The table below lists the elastic constant C33, bulk modulus and Poisson's ratio of 13 crystals that contain ruthenium, calculated with SevenNet-0 in SevenNet 0.13.0.

| crystal | C33 (GPa) | bulk modulus (GPa) | Poisson's ratio |
|---|---|---|---|
| ScRuBi2O6 (R3) | 97 | 88.47 | 0.323 |
| Sr2RuPbO6 (P4/mmm) | 192 | 116.80 | 0.319 |
| Co3Ag5Ru2 (P-6m2) | 178 | 132.90 | 0.371 |
| NiRuSi4 (R-3m) | 168 | 140.28 | 0.488 |
| ThRu2Ge2 (I4/mmm) | 199 | 143.61 | 0.398 |
| Co3RuSi8 (R-3m) | 222 | 161.59 | 0.461 |
| ZrNiRuSi2 (I-4m2) | 274 | 171.29 | 0.386 |
| Al4AgRhRu2 (R-3m) | 240 | 175.36 | 0.389 |
| NiAgRu2 (P4mm) | 230 | 189.59 | 0.399 |
| Al4Ni2IrRu (R-3m) | 291 | 204.82 | 0.406 |
| Ni2Pt12Ru (I4/m) | 238 | 219.19 | 0.400 |
| Co3Ni3Ru2 (P4mm) | 289 | 227.48 | 0.375 |
| Ta5RuW4 (P4/mmm) | 292 | 251.32 | 0.422 |

As a rule, a higher bulk modulus goes with a higher elastic constant C33 in this table, with some exceptions. NiRuSi4 and Sr2RuPbO6 go against this. The bulk modulus of NiRuSi4 is higher (140.28 GPa against 116.80 GPa), but its elastic constant C33 is lower than that of Sr2RuPbO6 (168 GPa against 192 GPa). The elastic constant C33 ranges from 97 GPa for ScRuBi2O6 to 292 GPa for Ta5RuW4.